We calculated the mean nearest-neighbour distance, density and net spin moment per atom of 7 crystals that contain cobalt with PBEsol in GPAW, and the results are listed below. The mean atomic mass is included for reference and follows from the formula alone.

```
crystal            structure  mean nearest-neighbour distance (Å)  density (g/cm³)  net moment per atom (μB)  mean atomic mass (u)
Mn3GaCo3Si              P4mm                               2.4010            8.204                       1.0                  54.9
AlCo3                  P-6m2                               2.4393            7.567                       1.0                  50.9
TiAlCoRh                Pmmm                               2.5571            7.512                       0.2                  59.2
YCo3                    R-3m                               2.5120            7.939                       0.8                  66.4
SrCoO3      cubic perovskite                               2.0481            5.968                       0.5                  38.9
CaCo2O6                P-31m                               1.8844            4.184                       0.4                  28.2
Al3CoNi2              P4/mmm                               2.4695            6.116                       0.1                  42.9
```

Looking down the density column, the largest value belongs to Mn3GaCo3Si (8.204 g/cm³) and the smallest to CaCo2O6 (4.184 g/cm³). On the whole, crystals with a higher mean atomic mass also have a higher density, though not every pair follows this. TiAlCoRh goes against this: its mean atomic mass is higher than that of Mn3GaCo3Si (59.2 u against 54.9 u), yet its density is lower (7.512 g/cm³ against 8.204 g/cm³). The heavier atoms of TiAlCoRh would suggest a higher density, yet it is less dense than Mn3GaCo3Si. The explanation lies in the volume per atom: 13.08 Å³ for TiAlCoRh and 11.12 Å³ for Mn3GaCo3Si. As density is mean atomic mass over volume per atom, the larger volume decides the outcome.